### Values of volume per atom, density of states near the Fermi level and density in a set of crystals of space group P4/mmm that contain tungsten

For 10 crystals of space group P4/mmm that contain tungsten, the volume per atom, density of states near the Fermi level and density were calculated with r2SCAN using GPAW 26.7.0, and the results are collected below.

| crystal | volume per atom (Å³) | DOS within 0.2 eV of the Fermi level (states/eV per atom) | density (g/cm³) |
|---|---|---|---|
| TiTaAl5W | 15.79 | 0.481 | 7.2 |
| Na2TiWO6 | 11.53 | 0.065 | 5.4 |
| TaRu6W | 14.37 | 0.993 | 14.0 |
| TiRu2W | 14.61 | 0.675 | 12.3 |
| K2ZrWO6 | 13.21 | 0.087 | 5.6 |
| Al5AgWMo | 15.36 | 0.133 | 7.1 |
| K2TiWO6 | 12.08 | 0.077 | 5.6 |
| TaCo6W | 11.54 | 0.839 | 12.9 |
| IrWO6 | 13.30 | 0.376 | 7.4 |
| RuW | 14.80 | 0.930 | 16.0 |

Na2TiWO6 sits at the bottom of the density range with 5.4 g/cm³, and RuW at the top with 16.0 g/cm³. A higher density of states near the Fermi level mostly goes with a higher density, though not in every case. Exceptions exist. One is TiTaAl5W, whose density of states near the Fermi level of 0.481 states/eV per atom is higher than the 0.376 states/eV per atom of IrWO6, while its density of 7.2 g/cm³ is lower than the 7.4 g/cm³ of IrWO6. The mean density is 14.1 g/cm³ among the 3 crystals that contain ruthenium and 7.3 g/cm³ among the rest.